Band gap, effective hole mass and volume per atom for a set of crystals that contain oxygen

For 12 crystals that contain oxygen, band gap, effective hole mass and volume per atom were computed with VASP 6.6.1 at the PBEsol level and are collected below.

```
crystal,structure,band gap (eV),hole mass (mₑ),volume per atom (Å³)
LuHfNO2,Pmma,1.01,0.504,13.218
Si2P2O,Cmc2_1,1.25,0.684,18.005
Mg2CdO3,Immm,1.69,1.181,10.726
Sr3HfTi2O9,Cmmm,2.16,1.215,12.478
Ta2Sn2Pb4O13,Imm2,1.42,1.236,14.259
ScAl2GaO6,I-42m,2.18,1.356,9.303
LiHf2SbO6,I-42m,1.79,1.392,12.607
Hf2SiPbO8,I-4m2,2.10,1.443,12.176
LaMgAlO4,I4mm,2.37,1.998,11.843
Na2IBrO6,P2_1,3.88,2.485,15.291
RbBe2BO3F2,R32,6.07,2.511,12.571
Zr4Zn3SnO12,Im-3,3.44,4.787,12.023
```

Band gaps range from 1.01 eV for LuHfNO2 to 6.07 eV for RbBe2BO3F2. The data show a tendency for band gap to be larger where effective hole mass is larger. Compared with Sr3HfTi2O9, LiHf2SbO6 has a larger effective hole mass (1.392 mₑ versus 1.215 mₑ) and yet a smaller band gap (1.79 eV versus 2.16 eV). For Na2IBrO6 and RbBe2BO3F2, the effective hole masses almost coincide at 2.485 mₑ and 2.511 mₑ, while the band gaps are 3.88 eV and 6.07 eV.